## On the volume per atom and formation energy of crystals of four elements

The following table gives calculated values of the volume per atom and formation energy for 12 crystals of four elements. All calculations were carried out with PBEsol in VASP 6.6.1.

```
crystal	structure	volume per atom (Å³)	formation energy (eV/atom)
Hf2WSiO8	Pm	10.9	-2.8488
Zr2GeSnO8	I-4	10.9	-2.6494
HfSiSnO6	P2	20.0	-2.4957
Li6Ta2NbO6	P-31m	8.9	-1.7467
Mn4ZnCuO8	F-43m	9.6	-1.5836
SiSn2PbO8	I-4m2	12.2	-1.5734
La2GaPt2As	Imm2	22.3	-1.1396
Ta5Nb2WC6	Pm	12.0	-0.5235
ZrHfNiSi2	I-4m2	16.5	-0.4541
W2MoSi4Ge2	Fmm2	13.9	-0.3430
AlGa2In2As5	Imm2	24.8	-0.2708
InGeSbSe4	I-4m2	24.8	-0.2473
```

The highest formation energy in the table was that of InGeSbSe4, -0.2473 eV/atom, and the lowest was that of Hf2WSiO8, -2.8488 eV/atom. In most cases, a crystal with a larger volume per atom than another also had a higher formation energy. One exception was HfSiSnO6: its volume per atom was larger than that of Ta5Nb2WC6 (20.0 Å³ against 12.0 Å³), yet its formation energy, -2.4957 eV/atom, was lower than the -0.5235 eV/atom of Ta5Nb2WC6. Crystals that contain oxygen, of which there were 6, had a mean formation energy of -2.1496 eV/atom, compared with -0.4964 eV/atom for all others.